Crystals that contain fluorine and their calculated density, effective electron mass and electronic permittivity

Calculations with r2SCAN in the unnamed plane-wave code supply the density, effective electron mass and electronic permittivity of 8 crystals that contain fluorine, and these values make up the table below.

| crystal | structure | density (g/cm³) | electron mass (mₑ) | electronic relative permittivity |
|---|---|---|---|---|
| RbBF4 | Cmcm | 2.65 | 0.6 | 1.687 |
| CaSiF6 | Fm-3m | 2.48 | 0.6 | 1.784 |
| MgHfF6 | R-3 | 4.19 | 0.6 | 1.931 |
| RbBiF6 | R-3 | 5.07 | 1.2 | 2.218 |
| BaCa3Cl4F4 | I4mm | 3.47 | 0.6 | 2.866 |
| Ca2Cl3F | Pmn2_1 | 2.67 | 0.9 | 2.910 |
| PbF2 | Pnma | 8.50 | 0.8 | 3.434 |
| Cd4H5F3 | P-43m | 5.95 | 0.3 | 5.311 |

On the whole, crystals with a higher density also have a higher electronic permittivity. One exception is MgHfF6. Its density of 4.19 g/cm³ exceeds the 2.67 g/cm³ of Ca2Cl3F, while its electronic permittivity, at 1.931, is lower than that of Ca2Cl3F, at 2.910. The density is highest for PbF2, which reaches 8.50 g/cm³, and lowest for CaSiF6, which has 2.48 g/cm³. Averaged over the 3 crystals that contain calcium, the density is 2.87 g/cm³. For the remaining crystals the mean is 5.27 g/cm³.